**Density, formation energy and mean nearest-neighbour distance across a set of crystals that contain niobium**

The table lists the density, formation energy and mean nearest-neighbour distance of 8 crystals that contain niobium, all calculated with PBE in VASP 6.6.1.

| crystal | structure | density (g/cm³) | formation energy (eV/atom) | mean nearest-neighbour distance (Å) |
|---|---|---|---|---|
| Hf3NbO8 | I-42m | 9.37 | −3.204 | 2.04 |
| NbAsO5 | Pnma | 3.61 | −1.952 | 1.76 |
| NbIrW2O8 | Cmmm | 9.39 | −1.806 | 1.99 |
| Hf4NbN5 | I4/mmm | 12.66 | −1.611 | 2.24 |
| TaNb5S4O4 | Pm | 5.88 | −1.479 | 2.24 |
| Ta3Nb3C2N4 | Cm | 10.59 | −0.891 | 2.10 |
| TaNbS5 | Imma | 4.13 | −0.632 | 2.34 |
| Nb3MoSi4 | Pm | 6.63 | −0.476 | 2.53 |

Looking at mean nearest-neighbour distance, the range runs from 1.76 Å for NbAsO5 up to 2.53 Å for Nb3MoSi4. Crystals with a higher formation energy tend to have a larger mean nearest-neighbour distance as well, though not in every case. Take Ta3Nb3C2N4 and Hf4NbN5: the formation energy is higher for Ta3Nb3C2N4 (−0.891 eV/atom against −1.611 eV/atom), but the mean nearest-neighbour distance is smaller (2.10 Å against 2.24 Å).